### Calculated elastic constant C12, shear modulus and formation energy of crystals of space group I4/mmm

With PBEsol in the unnamed plane-wave code, the elastic constant C12, shear modulus and formation energy were calculated for 11 crystals of space group I4/mmm, and the table collects the results.

```
crystal      C12 (GPa)  shear modulus (GPa)  formation energy (eV/atom)
Hf4TiN5            229                176.7                      -1.870
Ni8W               116                103.4                      -0.085
Cr2Al              129                103.3                      -0.118
FeNi2               72                101.0                      -0.045
Co2Ni3Si10          86                 77.9                      -0.533
V7Ni               173                 68.0                      -0.070
V4W3               171                 47.2                      -0.062
Sc2Ga4FeGe2         48                 47.2                      -0.523
SrVAs2              66                 39.6                      -0.716
CaCu2               66                 27.3                       0.036
K5Sr2Sb3            12                 10.6                      -0.609
```

- As a tendency, crystals whose elastic constant C12 is higher also have a higher shear modulus.
- An exception is V4W3: its elastic constant C12 is higher than that of FeNi2 (171 GPa against 72 GPa), yet its shear modulus is lower (47.2 GPa against 101.0 GPa).
- The elastic constant C12 of Hf4TiN5, 229 GPa, is the highest in the table, and that of K5Sr2Sb3, 12 GPa, is the lowest.